**A table of crystals with the cubic Laves structure with their density, lattice parameter a and elastic constant C44**

We consider 13 crystals with the cubic Laves structure. Their density, lattice parameter a and elastic constant C44, given in the table, are results of SevenNet-0 calculations carried out in SevenNet.

\begin{tabular}{lrrr}
\hline
crystal & density (g/cm³) & a (Å) & C44 (GPa) \\
\hline
Co2Mo & 9.67 & 6.648 & 76.8 \\
ZrCo2 & 8.36 & 6.926 & 49.5 \\
ZrFe2 & 7.69 & 7.050 & 58.6 \\
MgRu2 & 7.77 & 7.289 & 43.1 \\
ThNi2 & 11.87 & 7.313 & 13.3 \\
ScAl2 & 3.01 & 7.587 & 31.8 \\
ThIr2 & 17.83 & 7.715 & 43.8 \\
KP2 & 2.92 & 7.716 & 27.2 \\
NaAs2 & 4.24 & 8.153 & 0.6 \\
GdCd2 & 8.53 & 8.412 & 14.5 \\
KSn2 & 4.69 & 9.220 & 14.4 \\
NaBi2 & 7.04 & 9.404 & 7.8 \\
KPb2 & 6.78 & 9.613 & 9.8 \\
\hline
\end{tabular}

- Among these crystals, Co2Mo has the highest elastic constant C44 and NaAs2 the lowest.
- On the whole, crystals with a larger lattice parameter a have a lower elastic constant C44.
- Consider, as a counterexample, KP2 and ThNi2. The lattice parameter a is 7.716 Å for KP2 and 7.313 Å for ThNi2, whereas the elastic constant C44 is 27.2 GPa and 13.3 GPa, so the elastic constant C44 of KP2 is higher despite its larger lattice parameter a.